### Table of longitudinal speed of sound and elastic constant C33 for crystals that contain aluminium

This table covers longitudinal speed of sound and elastic constant C33 for 17 crystals that contain aluminium. The numbers come from calculations. They were run in MACE 0.3.16 with MACE-MPA-0.

| crystal | structure | longitudinal speed of sound (km/s) | C33 (GPa) |
|---|---|---|---|
| TaAl5Rh4 | P4/mmm | 6.2 | 263.79 |
| Ca2AlAgTe4 | I-42m | 3.2 | 32.72 |
| AlGaIr2 | P4/mmm | 5.0 | 329.07 |
| SrAlSn | P6_3/mmc | 4.2 | 49.94 |
| GaAlAs2 | P3m1 | 5.2 | 148.96 |
| AlIn2As3 | P3m1 | 4.2 | 104.17 |
| AlGa3O6 | R3 | 7.8 | 334.86 |
| ScAlIn2N4 | I-4 | 6.1 | 170.39 |
| Al3NiRhIr | P3m1 | 5.7 | 356.86 |
| AlInSbN | R3m | 4.1 | 109.87 |
| LiAlO2 | R-3m | 9.5 | 276.75 |
| YAlN2 | P4/mmm | 8.1 | 287.62 |
| HfAl2PbO6 | P4/mmm | 6.0 | 254.27 |
| AlGaTlP3 | P3m1 | 5.0 | 148.43 |
| Ti2Al3Co | P4mm | 6.8 | 150.83 |
| CrAlMoC | P6_3mc | 7.0 | 339.59 |
| AlFeMo | I4mm | 6.5 | 261.77 |

Compare the elastic constant C33 with the longitudinal speed of sound. Crystals with a higher elastic constant C33 mostly have a higher longitudinal speed of sound too. This is a tendency, not a rule. AlGaIr2 and Ti2Al3Co break this trend. AlGaIr2 has the higher elastic constant C33 of the two, 329.07 GPa against 150.83 GPa. Yet its longitudinal speed of sound is lower: 5.0 km/s against 6.8 km/s. The same kind of exception appears with Al3NiRhIr and LiAlO2. Al3NiRhIr has the higher elastic constant C33 of the two. It has 356.86 GPa, and LiAlO2 has 276.75 GPa. The longitudinal speed of sound of Al3NiRhIr is nonetheless lower. Al3NiRhIr has 5.7 km/s, and LiAlO2 has 9.5 km/s. Among these crystals, Al3NiRhIr has the highest elastic constant C33. Ca2AlAgTe4 has the lowest one. Split the table into two groups. The 3 crystals that contain indium have a mean elastic constant C33 of 128.14 GPa. The rest average 231.10 GPa.